## Crystals of three elements: longitudinal speed of sound and mean nearest-neighbour distance

Table 1 lists the longitudinal speed of sound and mean nearest-neighbour distance of 10 crystals of three elements, calculated at the SOGGA11 level with VASP 6.6.1.

```
crystal,structure,longitudinal speed of sound (km/s),mean nearest-neighbour distance (Å)
B3PN2,Imm2,13.6,1.6312
Mg3BN3,P4/mmm,7.9,1.7576
RuSbO3,R3c,5.6,2.0676
ScInN2,P4/nmm,7.6,2.2504
V2SnC,P6_3/mmc,5.7,2.2922
ZnGeAs2,I-42d,4.6,2.4437
ZnSnAs2,I-42d,4.2,2.5124
Ca2AuP,Heusler,4.0,3.1424
Sr2AuP,Heusler,3.4,3.3200
Ba2AuP,Heusler,2.9,3.4390
```

Of all entries, B3PN2 has the highest longitudinal speed of sound (13.6 km/s) and Ba2AuP the lowest (2.9 km/s). Crystals with a higher longitudinal speed of sound tend to have a smaller mean nearest-neighbour distance. One departure from this trend involves ScInN2 and RuSbO3: although the longitudinal speed of sound of ScInN2 is higher (7.6 km/s versus 5.6 km/s), its mean nearest-neighbour distance, 2.2504 Å, is larger than that of RuSbO3, 2.0676 Å.